### Table of band gap, mean nearest-neighbour distance and formation energy for crystals of four elements

We look at 10 crystals of four elements in this table. The band gap, mean nearest-neighbour distance and formation energy were calculated with r2SCAN+rVV10, using the unnamed plane-wave code.

```
crystal              band gap (eV)  mean nearest-neighbour distance (Å)  formation energy (eV/atom)
Si3GeSnC3 (P3m1)               0.0                                 1.99                      0.3482
GaInSbP (Cm)                   0.0                                 2.49                     −0.2101
In8CoCuPd2 (I4/mmm)            0.0                                 2.67                     −0.2378
In8WSe6S (P3m1)                0.0                                 2.62                     −0.3323
GaIn5As2P4 (P1)                0.8                                 2.49                     −0.3666
Ti3WMo2Se12 (P-62m)            0.0                                 2.54                     −0.9253
MgHfAl2O6 (P4/mmm)             2.9                                 1.94                     −2.9743
CaHf2PbO6 (P4/mmm)             3.5                                 2.21                     −3.1545
KLaTiO4 (P4/nmm)               2.9                                 2.12                     −3.3263
Ca2ZrTiO6 (I4/m)               3.4                                 2.06                     −3.5312
```

Compare the band gap with the formation energy. On the whole, a larger band gap comes with a lower formation energy. GaIn5As2P4 and Ti3WMo2Se12 break the pattern. GaIn5As2P4 has the larger band gap, at 0.8 eV against 0.0 eV. Its formation energy, −0.3666 eV/atom, is higher than the −0.9253 eV/atom of Ti3WMo2Se12.